This table gives calculated values of the band gap, formation energy and volume per atom for 18 crystals that contain lithium. The calculations used PBE as implemented in VASP.

```
crystal	structure	band gap (eV)	formation energy (eV/atom)	volume per atom (Å³)
NaLiZr4O8	F-43m	0.000	-2.921	13.806
Ca2Li2Mg2O5	P-3m1	4.018	-2.516	10.855
LiZr2AlO6	P4/mmm	0.000	-2.265	13.466
Li8GePbO8	Amm2	1.933	-1.817	10.609
Li2NbBiO6	Amm2	0.322	-1.719	15.377
Li2VCo3O8	R3m	0.350	-1.574	9.426
Li4H3IO3	P2_1/m	4.360	-1.557	13.772
Li4AgCl5	Immm	2.796	-1.548	18.355
LiAgSO4	P6_3	2.724	-1.354	13.445
Li2Pd4BiAsO8	P4mm	0.483	-1.045	13.191
LiCuOs2O6	R32	0.000	-1.019	10.376
Li4SiGeS6	Cm	2.322	-0.986	20.356
NaLiS2	P-6m2	1.172	-0.852	19.810
LiAuTe	Fddd	1.255	-0.525	26.946
Li4In2SnPb	R-3m	0.000	-0.299	20.580
Li2NdIn	Heusler	0.000	-0.154	22.160
LiIn2Cu3	P-6m2	0.000	0.065	18.845
NaLiSi2	Imm2	0.185	0.264	26.507
```

The highest formation energy in the table belongs to NaLiSi2 (0.264 eV/atom), the lowest to NaLiZr4O8 (-2.921 eV/atom). The formation energy generally follows the volume per atom. A larger volume per atom usually comes with a higher formation energy, though not in every case.

One counterexample is NaLiZr4O8, whose volume per atom of 13.806 Å³ is larger than that of LiCuOs2O6 (10.376 Å³), although its formation energy, -2.921 eV/atom, is lower than the -1.019 eV/atom of LiCuOs2O6. The same holds for Li2NbBiO6 and Li2Pd4BiAsO8: although Li2NbBiO6 has a larger volume per atom, 15.377 Å³ compared with 13.191 Å³, its formation energy (-1.719 eV/atom) is lower than that of Li2Pd4BiAsO8 (-1.045 eV/atom). A similar volume per atom does not guarantee a similar formation energy. NaLiZr4O8 (13.806 Å³) and Li4H3IO3 (13.772 Å³) are close in volume per atom, yet their formation energy is -2.921 eV/atom and -1.557 eV/atom.